## Computed values for crystals of space group P4mm: effective electron mass, density and electronic permittivity

Calculations with PBE in VASP gave the effective electron mass, density and electronic permittivity of 19 crystals of space group P4mm. The table below shows the results. The mean atomic mass comes from the formula alone, not from the calculations.

| crystal | mean atomic mass (u) | electron mass (mₑ) | density (g/cm³) | electronic relative permittivity |
|---|---|---|---|---|
| CsRbICl | 95.2 | 0.40 | 3.1 | 2.46 |
| Mg2ZnCdO4 | 36.3 | 0.24 | 5.5 | 4.65 |
| CsRbClF | 68.2 | 0.47 | 3.2 | 2.18 |
| CsTlBrF | 109.0 | 0.46 | 4.8 | 3.13 |
| TaNbAs2O10 | 41.7 | 0.51 | 5.2 | 4.33 |
| CsTlHBr | 104.6 | 0.39 | 4.4 | 3.56 |
| RbNaHI | 59.1 | 0.43 | 2.8 | 2.78 |
| Mg2TiSnO6 | 31.1 | 0.58 | 3.8 | 3.85 |
| Mg2HfTiO6 | 37.1 | 0.50 | 4.6 | 3.82 |
| TaNbP2O10 | 35.4 | 1.63 | 4.7 | 3.99 |
| Cs2Rb2BrCl3 | 77.9 | 0.36 | 3.6 | 2.72 |
| KNaHI | 47.5 | 0.41 | 2.4 | 2.81 |
| CsNaHI | 71.0 | 0.47 | 3.1 | 2.83 |
| SrSn2PbO6 | 62.8 | 0.22 | 7.4 | 5.20 |
| CaZrO3 | 35.9 | 0.69 | 4.1 | 4.23 |
| Sr2H2BrCl | 48.8 | 0.58 | 3.8 | 3.66 |
| Ba2TiSnO6 | 53.7 | 0.51 | 6.3 | 5.08 |
| CaTi2PbO6 | 43.9 | 0.92 | 5.4 | 5.51 |
| Cs2Na2TeS | 78.6 | 0.25 | 3.6 | 4.14 |

The density and the electronic permittivity tend to rise together. A higher density usually goes with a higher electronic permittivity. CsTlBrF and Cs2Na2TeS are an exception. CsTlBrF has the higher density (4.8 g/cm³ against 3.6 g/cm³). Yet its electronic permittivity is lower, at 3.13 against 4.14.